### Overview of the bulk modulus and Young's modulus of crystals of space group Imm2

Using MACE with MACE-MPA-0, I obtained the bulk modulus and Young's modulus of 16 crystals of space group Imm2, listed in the table below.

| crystal | bulk modulus (GPa) | Young's modulus (GPa) |
|---|---|---|
| AlGa2Sb3 | 51 | 65.98 |
| LaSmPt2Rh2 | 142 | 119.31 |
| Hf3Sn3N8 | 164 | 189.53 |
| K2La2Sb2O | 35 | 43.14 |
| Si3GeC2 | 154 | 179.86 |
| Al4GaP5 | 92 | 113.04 |
| La2AlPtSi2 | 81 | 112.88 |
| Zn5TeSe2S2 | 56 | 64.27 |
| ZrSiGeSnO8 | 187 | 232.13 |
| Cd4HgTe5 | 34 | 32.94 |
| CsRbAl2As2O7 | 44 | 51.10 |
| AlGa2As3 | 71 | 88.21 |
| YZrFe2Co2 | 117 | 107.75 |
| In3SbP2 | 56 | 59.27 |
| Ga3SbP2 | 68 | 95.17 |
| VW3Si4Ge4 | 190 | 343.38 |

In this set, the Young's modulus is highest for VW3Si4Ge4 and lowest for Cd4HgTe5. In general, the bulk modulus is higher where the Young's modulus is higher, though not in every case. This does not hold for AlGa2Sb3 and In3SbP2. Although the Young's modulus of AlGa2Sb3 is higher (65.98 GPa compared with 59.27 GPa), its bulk modulus of 51 GPa is lower than the 56 GPa of In3SbP2.